## Calculated minimum direct gaps of crystals of space group P3m1

We calculated the minimum direct gaps for 9 crystals of space group P3m1 and collected the results in the table below. The method was HSE06, and the program was PySCF 2.15.1. Before these calculations, the crystal structures had been relaxed with PBE. We did not calculate the mean atomic mass. It came straight from the formula of each crystal.

| crystal | mean atomic mass (u) | minimum direct gap (eV) |
|---|---|---|
| ZnHgSe2 | 105.98 | 0.37 |
| ZnCdHgSe3 | 102.55 | 0.48 |
| AlGaInSb3 | 96.13 | 0.17 |
| AlGaInAs3 | 72.72 | 0.52 |
| AlGaInP3 | 50.74 | 1.70 |
| Li3LaAsP | 44.27 | 1.36 |
| Si5Sn | 43.19 | 0.95 |
| AlGaInN3 | 42.26 | 1.71 |
| GaAlN2 | 31.18 | 3.91 |

Next we compared the mean atomic mass with the minimum direct gap. Crystals with a higher mean atomic mass mostly had a smaller minimum direct gap, though not in every case. Not all crystals followed this. Compared with Si5Sn, AlGaInP3 had a higher mean atomic mass, 50.74 u against 43.19 u, and still a larger minimum direct gap, 1.70 eV against 0.95 eV. For the series AlGaInN3 1.71 eV, AlGaInP3 1.70 eV, AlGaInAs3 0.52 eV, AlGaInSb3 0.17 eV, we replaced one element by the next one down its group. The minimum direct gap went down at every step.